Using UPET 0.3.1 with PET-OMat-S, we computed the density and Young's modulus of 10 crystals that contain palladium. The table summarizes the results.

| crystal | structure | density (g/cm³) | Young's modulus (GPa) |
|---|---|---|---|
| CoPd3Si2Ge2 | Pm | 8.0 | 142.2 |
| Mn2CoPd | P4/mmm | 8.5 | 170.7 |
| Cd4Pd3 | C2/m | 8.6 | 27.6 |
| PdMoGe2 | P2_1 | 9.2 | 140.2 |
| CoPd3Pt4Si8 | Pm | 9.7 | 161.5 |
| NiPd2WSi2 | P3m1 | 10.3 | 66.2 |
| AuPdGe2 | Pmn2_1 | 10.3 | 66.3 |
| Fe4Ni2PdPt | Pmm2 | 10.6 | 188.6 |
| Au5Pd3 | P4mm | 16.0 | 73.8 |
| AgAu2PdPt2 | Amm2 | 16.7 | 113.0 |

The highest density in the table belongs to AgAu2PdPt2 (16.7 g/cm³), the lowest to CoPd3Si2Ge2 (8.0 g/cm³). No clear link between density and Young's modulus appears in these data. Averaged over the 3 entries that contain gold, the density is 14.3 g/cm³. For the rest it is 9.3 g/cm³. Mn2CoPd and Cd4Pd3 have nearly the same density (8.5 g/cm³ and 8.6 g/cm³) but clearly different Young's moduli (170.7 GPa and 27.6 GPa).